# Calculated elastic constant C12, effective electron mass and minimum optical phonon frequency of crystals of four elements

This table holds calculated elastic constant C12, effective electron mass and minimum optical phonon frequency for 7 crystals of four elements. I ran the calculations in the unnamed code at the r2SCAN level.

| crystal | structure | C12 (GPa) | electron mass (mₑ) | min. optical phonon at Γ (cm⁻¹) |
|---|---|---|---|---|
| ZnCd2Se2S | I-4m2 | 32.71 | 0.1 | 48 |
| AlGaAg2S4 | I-4 | 60.75 | 0.2 | 36 |
| MgZnSn2O6 | R3 | 141.93 | 0.3 | 129 |
| Mg2ZnCdO4 | P3m1 | 95.48 | 0.3 | 56 |
| Al3Ga2InP6 | P31m | 57.60 | 0.3 | 89 |
| Be3CdSeS3 | R3m | 43.04 | 0.4 | 48 |
| MgHf2ZnO6 | R3 | 152.43 | 0.4 | 116 |

In this table the highest minimum optical phonon frequency belongs to MgZnSn2O6, with 129 cm⁻¹, and the lowest minimum optical phonon frequency to AlGaAg2S4, with 36 cm⁻¹. In most pairs of crystals, the one with the higher minimum optical phonon frequency also has the higher elastic constant C12. I note ZnCd2Se2S and AlGaAg2S4 as one departure from the rule. The minimum optical phonon frequency of ZnCd2Se2S (48 cm⁻¹) is higher than that of AlGaAg2S4 (36 cm⁻¹), and still its elastic constant C12, 32.71 GPa, is lower than 60.75 GPa. Separating out the 3 crystals that contain sulfur gives a mean minimum optical phonon frequency of 44 cm⁻¹ for them and 98 cm⁻¹ for the rest. I cannot tell from these calculations whether every crystal listed here can be made. Some are known only on paper.